# Crystals that contain molybdenum: longitudinal speed of sound and shear modulus

The table lists 16 crystals that contain molybdenum with their longitudinal speed of sound and shear modulus. All values were calculated with PET-OMat-S in UPET 0.3.1.

```
crystal             longitudinal speed of sound (km/s)  shear modulus (GPa)
Rb4MoSeS3 (R3m)                                   2.64                 6.83
Al4Ir2Ru2Mo (P3m1)                                4.79                28.11
W2Mo4Si3 (C2)                                     4.84                40.64
CdMoSnO6 (P312)                                   5.10                36.69
Li2CuMo2O8 (P-1)                                  5.24                41.55
TaNbNiMo3 (Cmm2)                                  5.29                68.07
NbMoAs4 (P2/m)                                    5.40                77.24
FeMo2 (P-3m1)                                     5.54                63.43
TiMoGe (P-62m)                                    5.80                63.37
Co2NiMo (Pmm2)                                    5.81                93.84
ZrV2MoSi4 (Pmm2)                                  6.25                51.02
Zr2Ru3MoSi3 (Amm2)                                6.34                90.73
MoP (NiAs type)                                   7.13               130.01
ZrMoN2 (P-6)                                      7.58               128.84
Ti2MoN3 (Immm)                                    8.01               110.64
MoN (P6_3/mmc)                                    8.32               203.05
```

The highest longitudinal speed of sound belongs to MoN, with 8.32 km/s. The lowest longitudinal speed of sound belongs to Rb4MoSeS3, with 2.64 km/s. Crystals with a higher shear modulus tend to have a higher longitudinal speed of sound as well. The rule is not strict. NbMoAs4 is an exception. Its shear modulus is higher than that of ZrV2MoSi4 (77.24 GPa against 51.02 GPa). Yet its longitudinal speed of sound is lower: 5.40 km/s against 6.25 km/s. The mean longitudinal speed of sound is 7.97 km/s for the 3 crystals that contain nitrogen, and 5.40 km/s for the rest.